**Films that contain gallium: computed ionisation energy, band gap and electron affinity**

For 8 films that contain gallium, the ionisation energy, band gap and electron affinity were obtained from PBE+D4 calculations carried out in VASP 6.6.1, and the results are compiled below. Structural relaxation was performed separately, using PBEsol, before the properties were computed.

| crystal | crystal structure | film | ionisation energy (eV) | band gap (eV) | electron affinity (eV) |
|---|---|---|---|---|---|
| Ga2O3(0001) | R-3c | 6.7 Å | 7.2 | 3.149 | 4.035 |
| Ga2Se3(0001) | P6_122 | 16.0 Å | 5.8 | 0.979 | 4.786 |
| Ga2PN(100) | Pmn2_1 | 5.2 Å | 5.6 | 1.555 | 4.025 |
| GaIn2SbAs2(11-20) | P3m1 | 6.5 Å | 4.8 | 0.346 | 4.500 |
| GaInO3(0001) | R-3 | 14.1 Å | 6.1 | 1.786 | 4.353 |
| Al2GaP2N(11-20) | P3m1 | 3.6 Å | 5.6 | 1.849 | 3.788 |
| GaAs(11-20) | wurtzite | 6.0 Å | 5.3 | 0.841 | 4.443 |
| GaAlAs2(11-20) | P3m1 | 6.0 Å | 5.4 | 0.839 | 4.522 |

Crystals with a higher ionisation energy tend to show a larger band gap as well. This tendency is not followed by Ga2Se3(0001) and Al2GaP2N(11-20). Although the ionisation energy of Ga2Se3(0001) is higher (5.8 eV against 5.6 eV), its band gap of 0.979 eV is smaller than the 1.849 eV of Al2GaP2N(11-20). Among the crystals listed, Ga2O3(0001) exhibits the largest band gap, at 3.149 eV, while GaIn2SbAs2(11-20) exhibits the smallest, at 0.346 eV.